# Table of transverse speed of sound and density for crystals that contain zirconium

For each of 19 crystals that contain zirconium, the transverse speed of sound and density were calculated with MACE-MPA-0 using MACE 0.3.16 and are given in the table below.

```
crystal	structure	transverse speed of sound (km/s)	density (g/cm³)
Zr2N2O	I4/mmm	2.2	4.115
ZrVSi4	P2	4.6	4.849
Zr2SiSnO8	I-4m2	3.5	5.010
Zr2Si3GeN8	C2/m	4.8	5.010
ZrVMoSi6	P2	4.8	5.274
Sr3Zr2RuO9	P4/mmm	3.8	5.403
Zr4TeS3O4	R3	2.7	5.554
La2ZrTiO7	Cmc2_1	2.8	5.661
ZrTiCN	P4/mmm	5.2	6.045
ZrNbSi2	Pm	4.0	6.060
ZrTiCr2N4	P2/m	3.8	6.406
ZrCoNiSi2	I-4m2	3.8	6.454
ZrHfTiNbO8	Pm	2.6	6.576
Zr3MoSi2	Fmm2	3.4	6.608
Zr2SeC	P6_3/mmc	3.6	6.823
Zr3Mn3Sn2	P-6m2	1.5	7.183
Zr4MoN5	R-3m	3.7	7.396
ZrTaB2	P4/mmm	3.8	9.099
ZrTaCN	P3m1	3.8	10.554
```

Of all entries, ZrTaCN has the highest density (10.554 g/cm³). The lowest belongs to Zr2N2O (4.115 g/cm³). No clear relation between the transverse speed of sound and the density is apparent in these data.